We take 8 germanium-doped crystals that contain silicon and compare their change in volume per atom, distance to the site's neighbours and gap between filled and empty levels, calculated with r2SCAN using VASP.

```
crystal  crystal structure                      defect  change in volume (%)  mean distance to neighbours (Å)  gap between filled and empty levels (eV)
SiN2                  Pa-3  Ge-doped, cell of 24 atoms                 2.023                             1.97                                     4.896
Si3SnO8               Cmmm  Ge-doped, cell of 24 atoms                 2.291                             1.89                                     3.792
SiO2              P4_2/mnm  Ge-doped, cell of 24 atoms                 2.429                             1.86                                     5.426
Si                     R-3  Ge-doped, cell of 32 atoms                 0.394                             2.43                                     0.000
Si5SnN8                 Pm  Ge-doped, cell of 28 atoms                 1.562                             1.87                                     3.430
ZnSiAsP                 Cc  Ge-doped, cell of 32 atoms                 0.641                             2.38                                     1.440
Si2N2O              Cmc2_1  Ge-doped, cell of 30 atoms                 1.274                             1.80                                     5.314
Os2Si3                Pbcn  Ge-doped, cell of 40 atoms                 0.401                             2.66                                     0.990
```

Distance to the site's neighbours and gap between filled and empty levels roughly move against each other: where the distance to the site's neighbours is larger, the gap between filled and empty levels is mostly smaller. Compare Ge-doped SiN2 and Ge-doped Si5SnN8. The distance to the site's neighbours of Ge-doped SiN2 is larger (1.97 Å against 1.87 Å), but its gap between filled and empty levels is larger (4.896 eV against 3.430 eV).

The mean gap between filled and empty levels is 4.844 eV for the 3 crystals that contain oxygen and 2.151 eV for all the others. Looking at gap between filled and empty levels, the range runs from 0.000 eV for Ge-doped Si up to 5.426 eV for Ge-doped SiO2.